**Computed change in volume per atom, distance to the site's neighbours and substitution energy across silver-doped crystals**

This table collects 11 silver-doped crystals. Their change in volume per atom, distance to the site's neighbours and substitution energy were calculated with UPET 0.3.1 at the PET-MAD-S 1.6 level.

```
crystal     crystal structure                                                                defect  change in volume (%)  mean distance to neighbours (Å)  substitution energy (eV)
Ba2CuHgO4              P4/mmm                                            Ag-doped, cell of 32 atoms                   2.6                            2.087                       1.3
In                        bcc                                            Ag-doped, cell of 32 atoms                  -1.3                            3.024                       0.2
Ti2NiPtSi2             Pmn2_1                                            Ag-doped, cell of 24 atoms                   0.7                            2.737                       2.6
Li4Zn4As3P              P-43m                                            Ag-doped, cell of 24 atoms                   1.1                            2.604                       1.1
Li4Zn4AsP3              P-43m                                            Ag-doped, cell of 24 atoms                   1.2                            2.730                       1.1
CuSe2                    Pnnm                                            Ag-doped, cell of 24 atoms                   2.4                            2.713                       0.2
Ta2Si                  I4/mcm                                            Ag-doped, cell of 24 atoms                   0.0                            3.028                       2.6
W                         bcc                                            Ag-doped, cell of 32 atoms                   0.2                            2.791                       2.4
Al3Ru4Mo               I4/mmm                                            Ag-doped, cell of 32 atoms                   1.0                            2.690                       1.6
LiHg3                P6_3/mmc  Ag-doped, +1.2% biaxial strain in the (0001) plane, cell of 24 atoms                   0.0                            3.116                       1.2
CuPd                CsCl type                                            Ag-doped, cell of 32 atoms                   0.4                            2.609                       0.4
```

Ag-doped Ti2NiPtSi2 and Ag-doped Li4Zn4AsP3 have nearly the same distance to the site's neighbours (2.737 Å and 2.730 Å), but their substitution energies clearly differ: 2.6 eV against 1.1 eV. In this table, distance to the site's neighbours and substitution energy do not appear to be related in any clear way. If you split the table, the 3 crystals that contain copper come to a mean substitution energy of 0.6 eV, compared with 1.6 eV for the rest. All defects here carry no charge. Their energies refer to atoms exchanged with the pure elements.